### Calculated Young's modulus, density and minimum optical phonon frequency of crystals of four elements

The table lists Young's modulus, density and minimum optical phonon frequency for 19 crystals of four elements. All values were calculated with PW91 in SIESTA.

| crystal | structure | Young's modulus (GPa) | density (g/cm³) | min. optical phonon at Γ (cm⁻¹) |
|---|---|---|---|---|
| Li4H3IO3 | P2_1/m | 22.48 | 2.232 | 46.2 |
| Mg3TeSeS | P3m1 | 41.84 | 3.033 | 68.1 |
| LiZnAlF6 | P312 | 106.55 | 3.754 | 138.7 |
| MgCdAsCl | P-6m2 | 42.31 | 3.870 | 19.9 |
| KHfPBr2 | P-6m2 | 24.50 | 4.314 | 54.0 |
| AlIn2SbP2 | I-4m2 | 73.51 | 4.434 | 45.0 |
| BaCaTi2O6 | P4mm | 96.96 | 4.856 | 78.2 |
| AlIn2SbAs2 | I-4m2 | 65.65 | 4.926 | 42.5 |
| Cd4PTe2Br | Pmm2 | 25.48 | 5.017 | 23.2 |
| Li2TiWO6 | R3 | 116.71 | 5.208 | 176.6 |
| Cd3TeSeS | P3m1 | 35.98 | 5.213 | 28.8 |
| ScV2BrN2 | P-6m2 | 155.82 | 5.339 | 51.4 |
| AlIn3BiAs3 | Amm2 | 56.69 | 5.441 | 18.5 |
| Mg2ZnCdO4 | P4mm | 178.67 | 5.473 | 89.0 |
| MgZnIn4O8 | F-43m | 147.94 | 5.979 | 79.6 |
| SrTi2PbO6 | Fm-3m | 270.67 | 6.557 | −122.1 |
| LuZnAlPd | F-43m | 77.19 | 8.928 | 103.5 |
| Ti2Pt2SiGe | P-4m2 | 166.44 | 9.230 | 110.5 |
| TiWCN | R3m | 421.81 | 10.437 | 167.6 |

TiWCN has the highest Young's modulus in the table, at 421.81 GPa. Li4H3IO3 has the lowest, at 22.48 GPa. Where the Young's modulus is higher, the density is mostly higher too. LiZnAlF6 and Cd3TeSeS go against this tendency. LiZnAlF6 has the higher Young's modulus of the two (106.55 GPa against 35.98 GPa). Yet its density is lower: 3.754 g/cm³ against 5.213 g/cm³.

With PW91, volumes tend to be slightly too large. This makes the densities slightly too low. The table lists phonon frequencies. A negative entry marks an imaginary frequency. Such a frequency shows that the structure is not stable in this form.